**A survey of films with (110) faces: computed minimum direct gap, ionisation energy and electron affinity**

Gathered in the table are 10 films with (110) faces, together with their minimum direct gap, ionisation energy and electron affinity as calculated with VASP 6.6.1 using HSE03. All crystals were first relaxed at the PBE level, and these structures were then used throughout.

| crystal | crystal structure | film | minimum direct gap (eV) | ionisation energy (eV) | electron affinity (eV) |
|---|---|---|---|---|---|
| InSb(110) | zinc blende | 18.8 Å | 0.64 | 4.8 | 4.130 |
| YScN2(110) | P4/mmm | 9.5 Å | 0.93 | 3.6 | 2.676 |
| TiS2(110) | Pca2_1 | 12.7 Å | 1.24 | 5.9 | 4.613 |
| GaSb(110) | zinc blende | 8.8 Å | 1.35 | 4.8 | 3.838 |
| Li3As(110) | Fm-3m | 19.5 Å | 1.64 | 4.2 | 2.607 |
| MgO(110) | rock salt | 4.5 Å | 2.33 | 5.3 | 2.949 |
| AlN(110) | zinc blende | 4.7 Å | 3.05 | 5.8 | 3.332 |
| BN(110) | zinc blende | 7.7 Å | 4.28 | 7.4 | 3.759 |
| RbKIBr(110) | P4/mmm | 7.1 Å | 4.83 | 6.4 | 1.591 |
| CsRbClF(110) | P4mm | 12.6 Å | 5.64 | 6.7 | 1.053 |

In most of these crystals a higher ionisation energy is matched by a larger minimum direct gap, although this holds as a tendency rather than a rule. A counterexample is provided by TiS2(110), whose ionisation energy is higher than that of Li3As(110) (5.9 eV against 4.2 eV) while its minimum direct gap is smaller (1.24 eV against 1.64 eV).